### Calculated defect formation energy and maximum gap near the Fermi level of point defects in crystals that contain gallium

Calculated defect formation energy and maximum gap near the Fermi level are given below for 8 point defects in crystals that contain gallium. All values were obtained with PBE using GPAW.

| crystal | crystal structure | defect | defect formation energy (eV) | max. gap near the Fermi level (eV) |
|---|---|---|---|---|
| GaAlAs2 | P-4m2 | Al-on-Ga antisite, cell of 64 atoms | -0.29 | 0.931 |
| AlGa2Sb2As | Imm2 | As-on-Ga antisite (next to 4 Sb), cell of 30 atoms | 1.42 | 0.253 |
| GaSb3Te2Se4 | – | Te-on-Sb antisite (next to 6 Se), sheet, cell of 20 atoms | 1.14 | 0.325 |
| Ga2SeS | – | Se-on-S antisite, sheet, cell of 48 atoms | 0.10 | 1.777 |
| AlGaCu2Se4 | I-4 | Ga-on-Al antisite, cell of 40 atoms | 0.57 | 0.327 |
| GaTlSeS | – | S-on-Se antisite, sheet, cell of 36 atoms | -0.05 | 0.494 |
| GaInS2 | – | Ga vacancy, sheet, cell of 35 atoms | 2.65 | 1.403 |
| AlGa4As5 | I-4 | As vacancy (next to 1 Al and 3 Ga), cell of 29 atoms | 3.33 | 0.515 |

The maximum gap near the Fermi level shows no obvious dependence on the defect formation energy across the table. Crystals that contain sulfur, of which there are 3, have a mean maximum gap near the Fermi level of 1.225 eV. The rest average 0.470 eV. The maximum gap near the Fermi level ranges from 0.253 eV for the As-on-Ga antisite in AlGa2Sb2As to 1.777 eV for the Se-on-S antisite in Ga2SeS. These are neutral defects, with energies calculated for atoms exchanged with the pure elements.